**Calculated effective electron mass and band gap of crystals of four elements**

We calculated the effective electron mass and band gap for 9 crystals of four elements and collected the results in the table below. The method was PBE, and the program was PySCF. The structures used here came from an earlier relaxation with PBEsol. The mean atomic mass in the table was not a result of the calculations. It followed directly from the chemical formula.

```
crystal	structure	electron mass (mₑ)	band gap (eV)	mean atomic mass (u)
CsAg2ICl2	P2_1/m	0.42	2.30	91.08
CsAg2BrCl2	P2_1/m	0.47	2.06	83.24
YZnAgP2	P3m1	0.37	0.36	64.82
Si3GePb2C6	P31m	0.42	1.44	53.61
ZnCdSn2O6	R3	0.17	1.21	51.12
ScAlInN3	P3m1	0.54	1.70	38.13
LuScAl2O6	Fm-3m	0.65	1.77	36.99
RbKNiF6	F-43m	2.83	1.84	33.03
Sc2AlGaN4	P3m1	0.26	2.61	30.33
```

Looking down the effective electron mass column, we found the largest value for RbKNiF6 (2.83 mₑ) and the smallest for ZnCdSn2O6 (0.17 mₑ). We also compared the mean atomic mass with the effective electron mass, but in this table the two showed no clear relation. Keep in mind that PBE usually gives band gaps that are smaller than the measured values.